Calculated maximum shift of a host atom and defect formation energy of carbon interstitials

Calculated values of maximum shift of a host atom and defect formation energy for 10 carbon interstitials are collected in the table. All calculations used SevenNet-l3i5 and were run in SevenNet.

| crystal | crystal structure | defect | max. shift of a host atom (Å) | defect formation energy (eV) |
|---|---|---|---|---|
| Co3W | Cu3Au type | C interstitial, cell of 33 atoms | 0.1 | 0.7 |
| Mn | fcc | C interstitial, cell of 28 atoms | 0.1 | 0.2 |
| Au3Pd | Cu3Au type | C interstitial, cell of 33 atoms | 0.2 | 3.3 |
| ZrHf2C3 | P-3m1 | C interstitial, cell of 25 atoms | 0.3 | 3.4 |
| Hf2Ti2C3N | R-3m | C interstitial, cell of 33 atoms | 0.4 | 3.5 |
| AlMo3 | Pm-3n | C interstitial, cell of 33 atoms | 0.4 | 2.3 |
| C | diamond | C interstitial, cell of 55 atoms | 0.6 | 8.9 |
| TaWMo2N4 | P3m1 | C interstitial, cell of 33 atoms | 0.8 | 3.0 |
| ZrMoN2 | P-6m2 | C interstitial, cell of 33 atoms | 1.1 | 0.3 |
| Ge3C | P2/m | C interstitial, cell of 33 atoms | 1.5 | −0.6 |

The maximum shift of a host atom and the defect formation energy show no clear relation in this table. No crystal in the table exceeds the C interstitial in C in defect formation energy, at 8.9 eV, and none falls below the C interstitial in Ge3C, at −0.6 eV.

The defects carry no charge, and their energies assume exchange of atoms with the pure elements.